**Gap between filled and empty levels and maximum atomic spin moment of point defects in crystals that contain oxygen: calculated values**

Below, 11 point defects in crystals that contain oxygen are listed together with their gap between filled and empty levels and maximum atomic spin moment, which were obtained from MS-B86bl calculations in VASP. The crystal structures had been relaxed with r2SCAN before these calculations were made.

| crystal | crystal structure | defect | gap between filled and empty levels (eV) | max. spin moment of an atom (μB) |
|---|---|---|---|---|
| SiO2 | I-42d | Ga-doped, cell of 48 atoms | 0.00 | 0.130 |
| Sr3GeO5 | P-43m | Bi-doped, cell of 36 atoms | 0.64 | 0.170 |
| Mg2GeO4 | spinel | B-doped, cell of 56 atoms | 0.00 | 0.183 |
| Sr4SnO6 | R-3c | Sb-doped, cell of 44 atoms | 0.05 | 0.225 |
| Ca2SnO4 | Pbam | Cd-doped, cell of 28 atoms | 0.14 | 0.260 |
| Si2N2O | Cmc2_1 | Rh-doped, cell of 30 atoms | 0.97 | 0.535 |
| SrWO4 | I4_1/a | Lu-doped, cell of 24 atoms | 0.00 | 0.539 |
| ScVO4 | I4_1/a | Cd-doped, cell of 24 atoms | 1.45 | 0.614 |
| LiNbO3 | R3c | 25% Si | 0.13 | 1.004 |
| TaInO4 | P2/c | Ir-doped, cell of 24 atoms | 0.06 | 1.079 |
| GeNi2O4 | spinel | Cl-doped, cell of 56 atoms | 0.00 | 1.653 |

Although Rh-doped Si2N2O and Lu-doped SrWO4 have almost equal maximum atomic spin moments (0.535 μB and 0.539 μB), their gaps between filled and empty levels are clearly different, at 0.97 eV and 0.00 eV. The gap between filled and empty levels does not follow the maximum atomic spin moment in any clear way here.